**Elastic constant C33 and Debye temperature of crystals of space group P4_2/mnm that contain oxygen**

The calculations cover 8 crystals of space group P4_2/mnm that contain oxygen. They were run with r2SCAN in the unnamed plane-wave code. The table collects the resulting elastic constant C33 and Debye temperature.

```
crystal  C33 (GPa)  elastic Debye temperature (K)
ZnO          240.9                         364.57
In2MoO6      377.8                         496.60
SnO2         437.6                         546.08
Ga2MoO6      452.3                         639.09
GeO2         586.3                         768.12
TiO2         517.2                         806.96
Al2MoO6      516.1                         834.70
SiO2         766.3                        1208.71
```

A higher Debye temperature usually means a higher elastic constant C33 in this table. The link is a tendency, not an exact one. Al2MoO6 and GeO2 do not fit the tendency. Al2MoO6 has a higher Debye temperature (834.70 K, against 768.12 K for GeO2). Its elastic constant C33 is lower all the same (516.1 GPa, against 586.3 GPa). The Debye temperature is highest for SiO2 (1208.71 K). It is lowest for ZnO (364.57 K).